### Overview of the calculated shear modulus and lattice parameter a of crystals of space group P6_3mc

Listed below are the shear modulus and lattice parameter a of 7 crystals of space group P6_3mc, as calculated with PBE+D3(BJ) in GPAW.

| crystal | shear modulus (GPa) | a (Å) |
|---|---|---|
| MoTeS | 46.02 | 3.313 |
| SnS2 | 23.80 | 3.663 |
| GaInS2 | 18.76 | 3.727 |
| HfTe2 | 20.09 | 3.878 |
| Ga2TeSe | 17.58 | 3.935 |
| In2SeS | 15.42 | 3.944 |
| GaTe | 17.67 | 4.078 |

The shear modulus is highest for MoTeS (46.02 GPa) and lowest for In2SeS (15.42 GPa). An inverse relation between lattice parameter a and shear modulus is seen: the crystals with a larger lattice parameter a mostly show a lower shear modulus. Counter to the trend, HfTe2 shows a shear modulus of 20.09 GPa, which is higher than the 18.76 GPa found for GaInS2, even though HfTe2 has the larger lattice parameter a (3.878 Å against 3.727 Å).